**Overview of distance to the site's neighbours and change in volume per atom in point defects in crystals that contain selenium**

The values of distance to the site's neighbours and change in volume per atom shown here for 9 point defects in crystals that contain selenium come from PBEsol calculations carried out in VASP.

```
crystal       crystal structure                                             defect  mean distance to neighbours (Å)  change in volume (%)
BaTeSe                       Cc                                           12.5% Cl                           3.0403                  -2.0
Na4Ag4Te2SeS               I4mm                         Zn-doped, cell of 24 atoms                           3.0045                   2.4
SnSe                  rock salt                                           12.5% Bi                           2.9922                   0.8
CdPb3Se4                   R-3m                         In-doped, cell of 32 atoms                           2.9372                  -0.9
Se                           C2  8.33% Bi, +2% biaxial strain in the (11-20) plane                           2.7709                  -0.1
MnSe                       R-3m                         Sb-doped, cell of 28 atoms                           2.7347                   0.5
MgMnTeSe                     Cm                         Cu-doped, cell of 32 atoms                           2.5992                   0.7
Zn3Hg3SeS5                 P3m1                         In-doped, cell of 36 atoms                           2.5961                   2.4
Hg2TeSe                     R3m                         Al-doped, cell of 28 atoms                           2.5874                  -0.8
```

The table shows no clear relationship between the change in volume per atom and the distance to the site's neighbours. The distance to the site's neighbours ranges from 2.5874 Å for Al-doped Hg2TeSe up to 3.0403 Å for BaTeSe with 12.5% Cl.